## Computed mean nearest-neighbour distance, electron affinity and band gap for films with (010) faces

Here we report calculated mean nearest-neighbour distance, electron affinity and band gap for 9 films with (010) faces. All values come from PBEsol calculations run in the unnamed plane-wave code.

| crystal | crystal structure | film | mean nearest-neighbour distance (Å) | electron affinity (eV) | band gap (eV) |
|---|---|---|---|---|---|
| SnO2(010) | Pbca | 9.7 Å | 2.01 | 6.46 | 1.70 |
| HfSiO4(010) | Cmmm | 6.5 Å | 1.83 | 5.31 | 2.03 |
| InAgS2(010) | Pna2_1 | 12.3 Å | 2.45 | 4.77 | 1.00 |
| Ge3SnTe2Se2(010) | Cm | 6.2 Å | 2.60 | 4.18 | 0.51 |
| Lu2Se3(010) | Immm | 8.3 Å | 2.71 | 4.04 | 1.35 |
| TaNbO5(010) | P2_1/m | 5.7 Å | 1.86 | 3.74 | 2.46 |
| LaTaO4(010) | C2/c | 11.4 Å | 1.95 | 2.99 | 3.90 |
| BaZnF4(010) | Cmc2_1 | 7.3 Å | 2.09 | 2.70 | 4.64 |
| CaF2(010) | Pnma | 3.6 Å | 2.22 | 1.57 | 7.66 |

- The band gap ranges from 0.51 eV for Ge3SnTe2Se2(010) to 7.66 eV for CaF2(010).
- As a rule, though not a strict one, the band gap decreases as the electron affinity increases.
- Compare SnO2(010) and Ge3SnTe2Se2(010). SnO2(010) has the larger electron affinity, 6.46 eV against 4.18 eV, yet the band gap of SnO2(010), at 1.70 eV, is larger than the 0.51 eV of Ge3SnTe2Se2(010).
- Another case runs against the tendency as well. Although the electron affinity of HfSiO4(010) (5.31 eV) is larger than that of Lu2Se3(010) (4.04 eV), the band gap of HfSiO4(010) is larger than that of Lu2Se3(010), with 2.03 eV against 1.35 eV.